### Young's modulus, Drude plasma energy, Debye temperature and density of states near the Fermi level for a set of crystals that contain cadmium

Calculations with PBEsol, performed in the unnamed plane-wave code, provide the Young's modulus, Drude plasma energy, Debye temperature and density of states near the Fermi level of the 14 crystals that contain cadmium gathered in the following table.

```
crystal      structure  Young's modulus (GPa)  Drude plasma energy (eV)  elastic Debye temperature (K)  DOS within 0.2 eV of the Fermi level (states/eV per atom)
V3CdN            Pm-3m                 141.97                      3.47                         380.33                                                        1.4
La2CdCu         P4/mmm                  46.51                      4.23                         173.69                                                        1.0
Y3CdN            Pm-3m                 152.37                      2.24                         381.33                                                        0.8
Ti3CdN           Pm-3m                 226.98                      2.90                         513.25                                                        0.8
LaCdGe          P6_3mc                 100.07                      3.42                         266.19                                                        0.8
SrCd         CsCl type                  44.08                      4.85                         191.86                                                        0.7
Ti3CdC           Pm-3m                 266.37                      3.25                         571.07                                                        0.7
CdNi3N           Pm-3m                 206.42                      3.38                         436.38                                                        0.6
LaCd2Ge2         P-3m1                  58.91                      4.67                         204.41                                                        0.5
SrCdGe           P-6m2                  66.58                      3.07                         240.82                                                        0.5
SrCdSi           P-6m2                  74.61                      3.12                         277.67                                                        0.4
InCd2N            R-3m                  70.26                      5.11                         230.22                                                        0.4
In2Cd     antifluorite                  17.63                      7.88                         105.33                                                        0.4
CdAg2Au          P-3m1                  80.04                      7.84                         197.00                                                        0.3
```

Crystals with a higher Debye temperature tend to have a lower Drude plasma energy. Among the departures from this tendency is V3CdN. Its Debye temperature of 380.33 K exceeds the 240.82 K of SrCdGe, whereas its Drude plasma energy (3.47 eV) is higher than the 3.07 eV found for SrCdGe. Of all entries, In2Cd shows the highest Drude plasma energy and Y3CdN the lowest.